Calculated density and volume per atom of crystals of space group Pm-3m

For 10 crystals of space group Pm-3m, I calculated the density and volume per atom with PET-OMat-S in UPET 0.3.1. The results are in the table below. The column for mean atomic mass requires no calculation, since it follows from the formula.

| crystal | mean atomic mass (u) | density (g/cm³) | volume per atom (Å³) |
|---|---|---|---|
| Mg3ZnS4 | 33.3 | 3.147 | 17.58 |
| Sc3AlN | 35.2 | 3.385 | 17.25 |
| Ca3SbN | 51.2 | 3.677 | 23.12 |
| ScSi4Sn3 | 64.2 | 4.817 | 22.12 |
| MgZn3Se4 | 67.0 | 5.622 | 19.80 |
| Zr3AlN | 62.9 | 5.900 | 17.71 |
| Fe3PdN | 57.6 | 8.238 | 11.61 |
| Ru4C | 83.3 | 10.818 | 12.78 |
| Ru4N | 83.7 | 10.930 | 12.71 |
| Ta3VC4 | 80.2 | 12.335 | 10.80 |

Crystals with a larger volume per atom tend, on the whole, to have a lower density. This does not hold for ScSi4Sn3 and Mg3ZnS4. The volume per atom of ScSi4Sn3 is larger, at 22.12 Å³ against 17.58 Å³, but its density is higher, at 4.817 g/cm³ against 3.147 g/cm³. One might expect ScSi4Sn3 to be less dense than Mg3ZnS4, since its atoms occupy more room. Its atoms are, however, heavier on average (64.2 u against 33.3 u), and this accounts for its higher density. Another exception is MgZn3Se4, whose volume per atom of 19.80 Å³ is larger than that of Sc3AlN (17.25 Å³), while its density (5.622 g/cm³) is nonetheless higher than the value for Sc3AlN (3.385 g/cm³). Although the volume per atom is larger for MgZn3Se4, it is the denser of the two. Its mean atomic mass of 67.0 u, compared with 35.2 u for Sc3AlN, more than makes up for the extra volume. The volume per atom is largest for Ca3SbN and smallest for Ta3VC4, at 23.12 Å³ and 10.80 Å³.